This table holds calculated density, band gap and mean nearest-neighbour distance for 9 crystals of space group I4/mmm that contain oxygen. The calculations used PBEsol and were run in Quantum ESPRESSO.

| crystal | density (g/cm³) | band gap (eV) | mean nearest-neighbour distance (Å) |
|---|---|---|---|
| Ba2Sr2P2O | 4.54 | 0.492 | 2.783 |
| Bi2SO2 | 9.18 | 0.754 | 2.482 |
| Sr2IrS2O2 | 6.41 | 0.000 | 2.341 |
| Ba4Hf2TiSnO12 | 7.57 | 3.012 | 2.193 |
| Sr2MoO4 | 5.79 | 0.000 | 2.115 |
| Sr2WO4 | 7.27 | 0.000 | 2.115 |
| Sr2CrO4 | 5.48 | 0.000 | 2.073 |
| Li3TaO4 | 6.23 | 1.569 | 2.000 |
| Nb2O5 | 3.36 | 1.005 | 1.905 |

Of the crystals listed, 5 contain strontium. Their mean band gap is 0.098 eV, against 1.585 eV for the others. In this table the density and the band gap show no clear relation.